Calculations with LDA in GPAW 26.7.0 were carried out for 13 films with (001) faces, and the resulting band gap, ionisation energy and electron affinity are collected below. Structures relaxed previously with r2SCAN were used for these calculations.

| crystal | crystal structure | film | band gap (eV) | ionisation energy (eV) | electron affinity (eV) |
|---|---|---|---|---|---|
| Ta2O5(001) | C2/c | 13.4 Å | 2.711 | 8.67 | 5.963 |
| BaTeO3(001) | P2_1/m | 6.8 Å | 3.661 | 5.37 | 1.706 |
| HfSnO4(001) | P2_1/c | 8.0 Å | 2.195 | 6.87 | 4.675 |
| MgC2(001) | I4/mmm | 11.2 Å | 2.171 | 7.01 | 4.837 |
| ZrGeO4(001) | I4_1/a | 10.5 Å | 3.640 | 7.81 | 4.172 |
| PbF2(001) | Pnma | 11.5 Å | 4.188 | 6.45 | 2.264 |
| Cs2Se(001) | Pnma | 21.4 Å | 1.531 | 3.09 | 1.557 |
| BaO(001) | rock salt | 11.0 Å | 2.133 | 3.42 | 1.284 |
| SiO2(001) | C2/c | 13.7 Å | 2.078 | 7.08 | 4.997 |
| MgS(001) | rock salt | 12.9 Å | 2.519 | 5.87 | 3.349 |
| MgGeO2(001) | Pnma | 10.1 Å | 1.742 | 5.66 | 3.919 |
| CaCl2(001) | Pnnm | 10.3 Å | 4.794 | 6.95 | 2.152 |
| AgCl(001) | rock salt | 21.8 Å | 0.676 | 5.74 | 5.066 |

A general tendency is seen: as the ionisation energy becomes higher, the electron affinity mostly becomes larger too. The tendency does not hold for ZrGeO4(001) compared with AgCl(001). With ionisation energy values of 7.81 eV and 5.74 eV, their electron affinities are 4.172 eV and 5.066 eV, so the electron affinity of ZrGeO4(001) is smaller. HfSnO4(001) and CaCl2(001) have nearly the same ionisation energy (6.87 eV and 6.95 eV) but clearly different values of the electron affinity (4.675 eV and 2.152 eV).